The following table gives the lattice parameter c and mean nearest-neighbour distance for 11 crystals of space group P6/mmm that contain boron. These values come from WC calculations carried out in GPAW.

```
crystal   c (Å)  mean nearest-neighbour distance (Å)
NbB2     3.2943                               2.0011
YB2      3.8236                               2.1557
TaB2     3.3000                               1.9981
VB2      3.0057                               1.9113
CrB2     2.9753                               1.8892
ScB2     3.4886                               2.0397
TiB2     3.1970                               1.9500
FeB2     2.7153                               1.8994
HfB2     3.4654                               2.0398
MoB2     3.2956                               1.9607
MgB2     3.5098                               2.0088
```

The mean nearest-neighbour distance is largest for YB2 (2.1557 Å) and smallest for CrB2 (1.8892 Å). A larger mean nearest-neighbour distance is, in most cases, accompanied by a larger lattice parameter c.

HfB2 departs from this trend. Its mean nearest-neighbour distance is larger than that of MgB2 (2.0398 Å against 2.0088 Å), yet its lattice parameter c is smaller (3.4654 Å against 3.5098 Å). In the series VB2 1.9113 Å, NbB2 2.0011 Å, TaB2 1.9981 Å, the mean nearest-neighbour distance does not change in one direction down the group.